# Shear modulus and mean nearest-neighbour distance of crystals with the Heusler structure

Calculated shear modulus and mean nearest-neighbour distance for 14 crystals with the Heusler structure. Method: PBE. Code: VASP 6.6.1.

| crystal | shear modulus (GPa) | mean nearest-neighbour distance (Å) |
|---|---|---|
| MnCo2Si | 110 | 2.4362 |
| MnNi2Si | 24 | 2.4663 |
| VAlFe2 | 138 | 2.4687 |
| Al2FeCo | 120 | 2.4754 |
| TiMnCo2 | 80 | 2.5282 |
| AlNi2Mo | 40 | 2.5581 |
| Ru2SiAs | 95 | 2.6090 |
| LiRu2W | 88 | 2.6150 |
| LiPd2Sb | 29 | 2.7578 |
| Li2TlAg | 16 | 2.8632 |
| LiMg2Hg | 27 | 2.9371 |
| Li2LaAl | 25 | 3.0239 |
| Li2LaIn | 27 | 3.0866 |
| RbKAu2 | 7 | 3.5619 |

Crystals with a larger mean nearest-neighbour distance mostly have a lower shear modulus. Not without exceptions. LiRu2W is an exception with respect to MnNi2Si. Its mean nearest-neighbour distance is larger (2.6150 Å against 2.4663 Å), but its shear modulus is higher (88 GPa against 24 GPa).

A further exception is Li2LaIn versus Li2TlAg. Li2LaIn has mean nearest-neighbour distance 3.0866 Å and shear modulus 27 GPa. Li2TlAg has mean nearest-neighbour distance 2.8632 Å and shear modulus 16 GPa. The larger mean nearest-neighbour distance goes with the higher shear modulus here too. Close in mean nearest-neighbour distance, not in shear modulus. MnCo2Si: 2.4362 Å and 110 GPa. MnNi2Si: 2.4663 Å and 24 GPa. Largest value of mean nearest-neighbour distance is for RbKAu2 (3.5619 Å). Smallest is for MnCo2Si (2.4362 Å).